Here are volume per atom, elastic constant C44 and elastic constant C33 for 8 crystals of space group I4/mmm. Every value was calculated with PET-MAD-S 1.6, using UPET.

```
crystal     volume per atom (Å³)  C44 (GPa)  C33 (GPa)
Ba3Hf2Te7                 37.059        9.6         69
Ba3NiO4                   17.285       13.3        115
ZnHg2N2                   15.220       18.1        133
GaCu2                     12.548       84.0        164
Cd2PbF6                   14.315       21.4        169
Zr2HfTi2N5                11.149      103.7        460
Zr2HfN3                   11.990      100.8        476
Hf3Nb2C5                  11.891      142.4        567
```

For Ba3Hf2Te7 the elastic constant C33 is 69 GPa, the lowest in the set, whereas Hf3Nb2C5 reaches 567 GPa, the highest. There is a tendency for elastic constant C33 and elastic constant C44 to rise together: where the elastic constant C33 is higher, the elastic constant C44 is usually higher too. Against the tendency, Cd2PbF6 and GaCu2 stand the other way round in elastic constant C44: Cd2PbF6 has the higher elastic constant C33 (169 GPa vs. 164 GPa), but an elastic constant C44 of 21.4 GPa, which is lower than 84.0 GPa. Averaged over the 4 crystals that contain hafnium, the elastic constant C33 is 393 GPa, compared with 145 GPa for the rest.